What follows are the calculated band gap and effective hole mass of 6 crystals that contain germanium. The method was LMBJ, and the program was VASP. The atomic positions and cells come from an earlier relaxation with r2SCAN. The calculations did not produce the mean atomic mass. It follows from the formula of each crystal.

```
crystal        structure  band gap (eV)  hole mass (mₑ)  mean atomic mass (u)
Si2GeSnO8           Cmmm            4.5            1.62                 31.29
GeC               P6_3mc            2.9            0.49                 42.32
BeCdGe2As4           I-4            0.9            0.18                 70.80
NbRhGe      half-Heusler            0.7            0.40                 89.48
CdGeAs2            I-42d            0.5            0.11                 83.72
MgCu2GeTe4         I-42m            0.5            0.24                 91.80
```

Si2GeSnO8 has the largest effective hole mass in the table. The smallest belongs to CdGeAs2. There is a clear tendency here. The effective hole mass is usually larger when the band gap is larger. The tendency does not hold for BeCdGe2As4 and NbRhGe. Of the two, BeCdGe2As4 has the larger band gap, at 0.9 eV compared with 0.7 eV. But its effective hole mass of 0.18 mₑ is smaller than the 0.40 mₑ of NbRhGe.